### Crystals that contain cobalt and their calculated elastic constant C11 and mean nearest-neighbour distance

For this numerical experiment the elastic constant C11 and mean nearest-neighbour distance of 17 crystals that contain cobalt were calculated with MACE-MPA-0, using MACE 0.3.16, and the results are collected in the following table.

| crystal | structure | C11 (GPa) | mean nearest-neighbour distance (Å) |
|---|---|---|---|
| CoRe6Mo | P-6m2 | 441.9 | 2.7048 |
| TiZnCo6C2 | P4/mmm | 400.5 | 2.0178 |
| Co4Ni3 | I4/mmm | 380.6 | 2.4774 |
| NbCoGe | half-Heusler | 293.3 | 2.4850 |
| HfCoSi | half-Heusler | 291.4 | 2.4935 |
| Fe2CoNi2 | I4mm | 288.8 | 2.4788 |
| CoWGe | P3_112 | 268.5 | 2.5447 |
| Zr2Co3Os | R-3m | 267.8 | 2.6350 |
| HfAlCo2 | P4/mmm | 245.3 | 2.5867 |
| CoCu6Pt | P-6m2 | 223.6 | 2.5730 |
| CoNiMo2 | P3m1 | 193.5 | 2.5460 |
| CoPdRuSi6 | I4mm | 186.9 | 2.3727 |
| Co4PdPt5 | P4/m | 182.7 | 2.6047 |
| GaCoCu2 | Heusler | 124.4 | 2.5196 |
| Lu2In3Co | P6_3/mmc | 117.4 | 2.9021 |
| CoAu2Sn | Heusler | 96.6 | 2.8418 |
| ScCoO3 | R-3c | 1.0 | 1.9604 |

Across this table, the elastic constant C11 and the mean nearest-neighbour distance show no clear relation to each other. The elastic constant C11 of CoRe6Mo, 441.9 GPa, is the highest in the set, whereas that of ScCoO3, 1.0 GPa, is the lowest.